Degree of spin polarisation near the Fermi level and maximum atomic spin moment across crystals of space group Fm-3m that contain nitrogen

Using VASP at the PBE level, we have calculated the degree of spin polarisation near the Fermi level and maximum atomic spin moment of 8 crystals of space group Fm-3m that contain nitrogen, and the table below sets them side by side. Only the mean atomic mass stands apart from the calculated values, because it is determined by the formula.

```
crystal    mean atomic mass (u)  degree of spin polarisation (%)  max. spin moment of an atom (μB)
Co8CN                      49.7                            76.50                               2.0
AlFe6BiN2                  59.9                            53.10                               2.0
AlFe6SbN2                  51.2                            43.61                               1.8
Ni8CN                      49.6                            42.93                               0.7
Fe8CN                      47.3                            31.33                               3.0
Mn6NiIrN2                  60.9                            26.58                               2.7
Sc6Cr2CN                   40.0                            14.99                               3.7
Mn6FeIrN2                  60.6                             9.32                               2.8
```

We can see a general tendency here: where the degree of spin polarisation near the Fermi level is higher, the maximum atomic spin moment is mostly smaller. Looking closely, Co8CN and Ni8CN do not fit the pattern. The degree of spin polarisation near the Fermi level is 76.50 % for Co8CN and 42.93 % for Ni8CN, while the maximum atomic spin moment is 2.0 μB for Co8CN and 0.7 μB for Ni8CN, so the maximum atomic spin moment of Co8CN is larger. Of the crystals in the table, Co8CN has the highest degree of spin polarisation near the Fermi level, 76.50 %, and Mn6FeIrN2 the lowest, 9.32 %.